Point defects in crystals that contain titanium, calculated change in volume per atom, substitution energy and distance to the site's neighbours

In the table, 13 point defects in crystals that contain titanium are given with their change in volume per atom, substitution energy and distance to the site's neighbours, which were obtained from SevenNet-0 calculations in SevenNet.

```
crystal    crystal structure                                                               defect  change in volume (%)  substitution energy (eV)  mean distance to neighbours (Å)
Ti2NbSi2              P4/mbm                                           Mn-doped, cell of 30 atoms                 -1.33                       1.3                           2.5084
TiAlCu2              Heusler                                           Ni-doped, cell of 32 atoms                 -0.51                      -0.8                           2.5604
Ti9WGe6                 Amm2                                           Si-doped, cell of 32 atoms                 -0.28                      -0.3                           2.7233
Ti2BrN                 P-6m2    C-doped, −1% biaxial strain in the (0001) plane, cell of 36 atoms                  0.06                       1.7                           2.2267
TiCo2            cubic Laves                                           Cu-doped, cell of 24 atoms                  0.41                       0.6                           2.3609
Hf2TiSnO8                 P2                                            H-doped, cell of 48 atoms                  0.50                       3.9                           2.1266
Ti2SiGe                 Pmmm  Ga-doped, −1.2% biaxial strain in the (100) plane, cell of 32 atoms                  0.59                      -0.4                           2.8121
SrTiO3      cubic perovskite                                           Ba-doped, cell of 40 atoms                  0.88                       0.3                           2.8346
TiSi                    Pnma                                           Ag-doped, cell of 32 atoms                  1.06                       2.9                           2.7414
TiSiC2                  P3m1                                            P-doped, cell of 48 atoms                  1.13                      -0.9                           2.4050
HfTi4N5                 R-3m                                           Pb-doped, cell of 40 atoms                  1.46                       6.7                           2.4075
TiNbPb2O6             P4/mmm                                            F-doped, cell of 30 atoms                  1.50                       0.1                           2.1726
HfTi2N3               I4/mmm                                            B-doped, cell of 30 atoms                  1.75                       2.9                           2.2527
```

The largest change in volume per atom in the table is found for B-doped HfTi2N3 (1.75 %), the smallest for Mn-doped Ti2NbSi2 (-1.33 %). When the change in volume per atom and the substitution energy are compared across the table, no consistent relation is found. The mean change in volume per atom is 1.24 % for the 3 crystals that contain hafnium and 0.35 % for all others.

The defects are neutral, and their energies refer to atoms exchanged with the pure elements.